We used the unnamed code with r2SCAN to calculate the volume per atom and density of 14 crystals of space group I4/mmm, and the table summarizes what came out. The mean atomic mass is not a result of the calculations but follows directly from the formula.

| crystal | volume per atom (Å³) | mean atomic mass (u) | density (g/cm³) |
|---|---|---|---|
| AlIn3 | 23.991 | 92.9 | 6.43 |
| CaCu2Sn2 | 21.323 | 80.9 | 6.30 |
| InPd4Sn2Sb | 20.658 | 112.5 | 9.04 |
| Hf2Zn | 19.510 | 140.8 | 11.98 |
| Ba3In2Cl2O5 | 18.945 | 66.0 | 5.79 |
| Sc2Si2B | 18.587 | 31.4 | 2.80 |
| CaRu2P2 | 16.138 | 60.8 | 6.26 |
| AgPd3 | 15.461 | 106.8 | 11.47 |
| Al7Pt | 15.373 | 48.0 | 5.18 |
| V2O5 | 15.167 | 26.0 | 2.84 |
| LaPt2B2C | 13.505 | 93.8 | 11.53 |
| Ge2BC2 | 12.260 | 36.0 | 4.88 |
| Hf6TaWC8 | 11.972 | 95.7 | 13.28 |
| HfW2N3 | 10.877 | 98.0 | 14.97 |

AlIn3 stands out with the largest volume per atom, 23.991 Å³, whereas the smallest value, 10.877 Å³, is found for HfW2N3. Within this table, the density and the volume per atom show no clear relation to each other. Mean atomic mass in u divided by volume per atom in Å³, multiplied by 1.6605, gives the density in g/cm³. Averaged over the 3 crystals that contain indium, the volume per atom is 21.198 Å³, whereas the remaining crystals average 15.470 Å³.